Films that contain niobium, calculated surface energy, density of states near the Fermi level and work function

Calculations with r2SCAN in GPAW gave the surface energy, density of states near the Fermi level and work function shown here. The set covers 10 films that contain niobium.

```
crystal          crystal structure    film  surface energy (J/m²)  DOS within 0.2 eV of the Fermi level (states/eV per atom)  work function (eV)
NbW3(010)                     Cmmm   6.8 Å                   3.33                                                       0.95               4.789
NbW(010)                      Cmme   4.5 Å                   2.85                                                       1.20               4.532
TiNbSi4(001)                  C2/m   7.2 Å                   1.63                                                       0.45               4.408
Nb2Al3Ni(10-10)           P6_3/mmc   8.9 Å                   2.23                                                       0.59               4.069
NbMo2(10-10)                 P-3m1  15.5 Å                   3.05                                                       0.68               3.945
HfTiNbC3(110)                 I4mm   8.9 Å                   1.60                                                       0.22               3.826
TaNbC(11-20)                  P3m1   6.2 Å                   3.51                                                       0.85               3.432
Nb2CrCN2(010)                 Imm2   8.6 Å                   1.34                                                       0.37               3.398
HfNbC2(110)                 P4/mmm   6.8 Å                   1.60                                                       0.25               3.322
HfTaNbC3(010)                 Imm2   6.7 Å                   1.64                                                       0.26               3.264
```

A higher surface energy usually goes with a higher density of states near the Fermi level in this table. The trend fails for TaNbC(11-20) against NbW(010). Surface energy: 3.51 J/m² and 2.85 J/m². Density of states near the Fermi level: 0.85 states/eV per atom and 1.20 states/eV per atom. The density of states near the Fermi level of TaNbC(11-20) is lower despite the higher surface energy. Among the 3 crystals that contain hafnium, the mean surface energy is 1.61 J/m². Among the others it is 2.56 J/m². The surface energy is highest for TaNbC(11-20) and lowest for Nb2CrCN2(010). The two values are 3.51 J/m² and 1.34 J/m².